The table lists the density of states near the Fermi level and defect formation energy of 16 hydrogen interstitials, calculated with PBEsol in the unnamed plane-wave code.

| crystal | crystal structure | defect | DOS within 0.4 eV of the Fermi level (states/eV per atom) | defect formation energy (eV) |
|---|---|---|---|---|
| Sc7Cl10 | C2/m | H interstitial, cell of 52 atoms | 0.542 | -1.21 |
| TaV2 | cubic Laves | H interstitial, cell of 25 atoms | 1.196 | -0.81 |
| LaAu | Cmcm | H interstitial, −0.5% biaxial strain in the (001) plane, cell of 25 atoms | 0.786 | -0.62 |
| TiIrO4 | Cmmm | H interstitial, cell of 25 atoms | 0.316 | -0.46 |
| Nb2Cr2CN | P2_1/m | H interstitial, cell of 25 atoms | 0.446 | -0.03 |
| ZrH | P4_2/mmc | H interstitial, cell of 33 atoms | 0.530 | 0.11 |
| RhRu11 | Amm2 | H interstitial, cell of 37 atoms | 0.780 | 0.12 |
| NaFeAs | P4/nmm | H interstitial, cell of 25 atoms | 0.530 | 0.28 |
| Cu | fcc | H interstitial, cell of 28 atoms | 0.285 | 0.32 |
| WMo3 | P4/mmm | H interstitial, cell of 33 atoms | 0.607 | 0.55 |
| W7Mo | C2/m | H interstitial, cell of 33 atoms | 0.502 | 0.68 |
| ThIrSi3 | I4mm | H interstitial, −2% biaxial strain in the (001) plane, cell of 26 atoms | 0.387 | 0.79 |
| CoNiSi4 | P4/mmm | H interstitial, cell of 25 atoms | 0.161 | 0.91 |
| LiHg3 | P6_3/mmc | H interstitial, +1.2% biaxial strain in the (0001) plane, cell of 25 atoms | 0.280 | 1.19 |
| NiSi | P2_13 | H interstitial, cell of 33 atoms | 0.369 | 1.40 |
| Zr2Hf2TiN5 | R3m | H interstitial, cell of 41 atoms | 0.314 | 1.40 |

- In most cases, a crystal whose defect formation energy is higher has a lower density of states near the Fermi level.
- An exception: the H interstitial in WMo3, with a higher defect formation energy than the H interstitial in TiIrO4 (0.55 eV against -0.46 eV), has a density of states near the Fermi level of 0.607 states/eV per atom, which is higher than the 0.316 states/eV per atom of the H interstitial in TiIrO4.
- Mean defect formation energy: 1.03 eV for the 3 crystals that contain silicon, 0.12 eV for the rest.

All defects are taken as neutral. Their energies are given for exchange of atoms with the pure elements.